Effective electron mass, band gap, density and volume per atom of crystals that contain rubidium

The table below contains 11 crystals that contain rubidium. For each of them it gives the effective electron mass, band gap, density and volume per atom, which were calculated with PBE+D3(BJ) using SIESTA.

\begin{tabular}{lrrrrr}
\hline
crystal & structure & electron mass (mₑ) & band gap (eV) & density (g/cm³) & volume per atom (Å³) \\
\hline
CsRbAs2O4 & Pmc2\_1 & 0.8 & 3.589 & 4.30 & 20.869 \\
RbLuAsI & R3m & 0.8 & 2.036 & 5.78 & 33.219 \\
RbNaCl2O8 & R3m & 0.6 & 4.528 & 2.49 & 17.098 \\
RbAgO & I4/mmm & 0.6 & 1.420 & 4.76 & 24.328 \\
Rb3BrCl2 & P-6m2 & 0.4 & 4.423 & 3.01 & 37.410 \\
RbAlO2 & Pna2\_1 & 0.4 & 3.870 & 3.80 & 15.761 \\
RbK5Br6 & C2/m & 0.4 & 4.508 & 2.91 & 36.189 \\
RbBr & rock salt & 0.4 & 4.432 & 3.35 & 41.037 \\
RbK5I6 & C2/m & 0.3 & 4.054 & 3.30 & 43.646 \\
RbPbI2Br & Pmmm & 0.2 & 2.011 & 4.93 & 42.214 \\
Rb2Mg2BiSb & P4mm & 0.1 & 0.813 & 4.48 & 34.005 \\
\hline
\end{tabular}

In most cases, a crystal whose density is higher has a band gap that is smaller, although there are exceptions. RbLuAsI and Rb2Mg2BiSb go against this tendency. The density of RbLuAsI (5.78 g/cm³) is higher than that of Rb2Mg2BiSb (4.48 g/cm³), yet its band gap (2.036 eV) is larger than the band gap of Rb2Mg2BiSb (0.813 eV). If the table is split into the 3 crystals that contain iodine and the rest, the mean density is 4.67 g/cm³ for the first group and 3.64 g/cm³ for the second.